## Table: volume per atom and bulk modulus for crystals of two elements

For 11 crystals of two elements I calculated the volume per atom and bulk modulus with PET-OMat-S, using UPET, and the following table sets out the results. The mean atomic mass in the table is not a result of the calculations. It follows directly from the formula.

| crystal | structure | volume per atom (Å³) | bulk modulus (GPa) | mean atomic mass (u) |
|---|---|---|---|---|
| Al2Co | Fddd | 13.98 | 111.50 | 37.6 |
| Co2As | P4/nmm | 12.34 | 159.44 | 64.3 |
| SiGe | P3m1 | 21.98 | 71.09 | 50.4 |
| BeTe | zinc blende | 22.75 | 55.65 | 68.3 |
| Li3Ag | Fm-3m | 16.78 | 25.19 | 32.2 |
| Pt2B | Pnnm | 13.31 | 225.74 | 133.7 |
| NiH | rock salt | 6.40 | 208.24 | 29.9 |
| Ti3Ga | Fm-3m | 16.45 | 107.31 | 53.3 |
| NiRu2 | P-62m | 12.88 | 258.23 | 86.9 |
| SrSi2 | CdI2 type | 23.59 | 53.58 | 47.9 |
| Ti3Al8 | C2/m | 16.03 | 103.03 | 32.7 |

On the whole, crystals with a larger volume per atom have a lower bulk modulus, though the rule is not strict. Not every pair fits. For BeTe and Li3Ag the volume per atom is 22.75 Å³ and 16.78 Å³, the bulk modulus 55.65 GPa and 25.19 GPa, so BeTe has the higher bulk modulus in spite of its larger volume per atom.

Likewise, Pt2B has a larger volume per atom than Co2As, at 13.31 Å³ compared with 12.34 Å³, while its bulk modulus, 225.74 GPa, is higher than that of Co2As, which is 159.44 GPa. I find the highest bulk modulus for NiRu2, at 258.23 GPa, and the lowest for Li3Ag, at 25.19 GPa.